**Mean nearest-neighbour distance and surface energy in films that contain carbon**

For 11 films that contain carbon, the mean nearest-neighbour distance and surface energy were calculated with r2SCAN using the unnamed plane-wave code, and the results are collected in the following table.

```
crystal,crystal structure,film,mean nearest-neighbour distance (Å),surface energy (J/m²)
CO2(100),P4_12_12,6.0 Å,1.288,-0.629
CsCSN(100),Pnma,8.2 Å,1.793,0.130
RbSrCO3F(11-20),P-6m2,13.2 Å,1.842,0.514
Si3SnC2(11-20),P3m1,7.0 Å,1.948,0.807
SnGeSiC(11-20),R3m,9.4 Å,2.053,1.260
YCN(010),C2/m,5.6 Å,1.665,1.369
Si5C3(11-20),P3m1,7.9 Å,1.840,1.427
Zr2AlC(11-20),P6_3/mmc,6.6 Å,2.298,2.014
MoSiC2(11-20),P3m1,4.7 Å,1.860,2.024
TaMoCN(11-20),P3m1,5.9 Å,2.066,2.571
Ti3CN2(100),C2/m,4.5 Å,2.064,3.667
```

A larger mean nearest-neighbour distance usually goes together with a higher surface energy in this table. The comparison of RbSrCO3F(11-20) with YCN(010) runs against this pattern. Although RbSrCO3F(11-20) has a larger mean nearest-neighbour distance (1.842 Å versus 1.665 Å), its surface energy of 0.514 J/m² is lower than that of YCN(010) (1.369 J/m²).